The minimum direct gaps of 9 crystals of space group Fm-3m that contain oxygen were computed at the SCAN level with GPAW 26.7.0. The table below gives the results. The geometries came from an earlier relaxation with r2SCAN. No calculation was needed for the mean atomic mass, which followed from the formula.

| crystal | minimum direct gap (eV) | mean atomic mass (u) |
|---|---|---|
| HfTiPb2O6 | 2.88 | 73.68 |
| ScTaPb2O6 | 2.91 | 73.63 |
| TiSnPb2O6 | 3.00 | 67.70 |
| Sr2ZrPbO6 | 3.21 | 56.97 |
| HfTiSn2O6 | 2.16 | 55.98 |
| Sr2ZrHfO6 | 4.09 | 54.09 |
| Sr2ZrSnO6 | 4.94 | 48.12 |
| HfTiGe2O6 | 1.96 | 46.76 |
| Mg2HfTiO6 | 1.94 | 37.10 |

In this set, the minimum direct gap did not follow the mean atomic mass in any clear way. The 3 crystals that contain zirconium had a mean minimum direct gap of 4.08 eV. The others had a mean of 2.48 eV.